Table of electronic permittivity, lattice parameter a and density for crystals of space group P-62m

This entry collects electronic permittivity, lattice parameter a and density for 7 crystals of space group P-62m. None of the values is measured: I calculated all of them in Quantum ESPRESSO 7.5 with PBEsol.

\begin{tabular}{lrrr}
\hline
crystal & electronic relative permittivity & a (Å) & density (g/cm³) \\
\hline
Mg2SnF6 & 2.61 & 5.110 & 3.81 \\
Ba2H3NO6 & 2.98 & 6.915 & 4.12 \\
KO & 2.63 & 6.964 & 2.61 \\
SrCl2 & 3.39 & 7.635 & 3.58 \\
CsO & 3.40 & 7.670 & 5.14 \\
Ba2SrCl6 & 3.43 & 7.932 & 3.96 \\
BaCl2 & 3.41 & 7.991 & 4.09 \\
\hline
\end{tabular}

The electronic permittivity ranges from 2.61 for Mg2SnF6 to 3.43 for Ba2SrCl6. On the whole, the electronic permittivity is higher where the lattice parameter a is larger. The electronic permittivity of KO is lower than that of Ba2H3NO6 (2.63 against 2.98), even though KO has the larger lattice parameter a (6.964 Å against 6.915 Å). A mean electronic permittivity of 3.41 for the 3 crystals that contain chlorine stands against a mean of 2.90 for all others.